For 9 sheets that contain vanadium, the maximum atomic spin moment and density of states near the Fermi level were computed at the r2SCAN level in VASP 6.6.1 and are listed here. All calculations started from structures that had been relaxed with PBE+D3(BJ).

```
crystal            form  max. spin moment of an atom (μB)  DOS within 0.2 eV of the Fermi level (states/eV per atom)
VMoTeS3        2 layers                              0.90                                                       0.36
VSnSeS3        2 layers                              1.23                                                       0.43
ZrHfVTe6   single layer                              1.83                                                       0.34
TaVSnS6    single layer                              1.67                                                       0.43
VSe2       single layer                              1.17                                                       0.44
VS2            4 layers                              1.01                                                       0.13
ZrVTe2Se2  single layer                              1.67                                                       0.35
VMo2Se2S4      2 layers                              0.74                                                       0.22
HfVTe4     single layer                              1.76                                                       0.39
```

In this table, the maximum atomic spin moment and the density of states near the Fermi level showed no clear relation to each other. The highest density of states near the Fermi level in the table was found for VSe2, at 0.44 states/eV per atom. The lowest density of states near the Fermi level was that of VS2, at 0.13 states/eV per atom.